The formation energy and mean nearest-neighbour distance given here for 13 crystals of space group Cm that contain phosphorus were calculated, with PET-OMAD-S as the method and UPET as the code.

```
crystal      formation energy (eV/atom)  mean nearest-neighbour distance (Å)
In5Sb2AsP2                       −0.127                                 2.61
In7As3P4                         −0.198                                 2.56
Bi2Sb2P3Cl3                      −0.049                                 2.53
Ga2In4As3P3                      −0.230                                 2.49
Nb2SbPS2                         −0.776                                 2.48
Al4SbAs2P                        −0.356                                 2.44
Ga3As2P                          −0.332                                 2.39
AlGa2In2P5                       −0.343                                 2.39
Al7As3P4                         −0.506                                 2.39
AlGa3As2P2                       −0.378                                 2.38
Al6AsP5                          −0.543                                 2.37
Ga7As3P4                         −0.359                                 2.37
B4PN3                            −0.668                                 1.62
```

Bi2Sb2P3Cl3 has the highest formation energy in the table, −0.049 eV/atom, and Nb2SbPS2 the lowest, −0.776 eV/atom. As a rule, the formation energy tends to be higher where the mean nearest-neighbour distance is larger. An example that does not fit is Nb2SbPS2, whose mean nearest-neighbour distance (2.48 Å) is larger than that of Ga7As3P4 (2.37 Å), although its formation energy (−0.776 eV/atom) is lower than that of Ga7As3P4 (−0.359 eV/atom). For Al7As3P4 −0.506 eV/atom, Ga7As3P4 −0.359 eV/atom, In7As3P4 −0.198 eV/atom, where one element moves down a group, the formation energy rises at every step.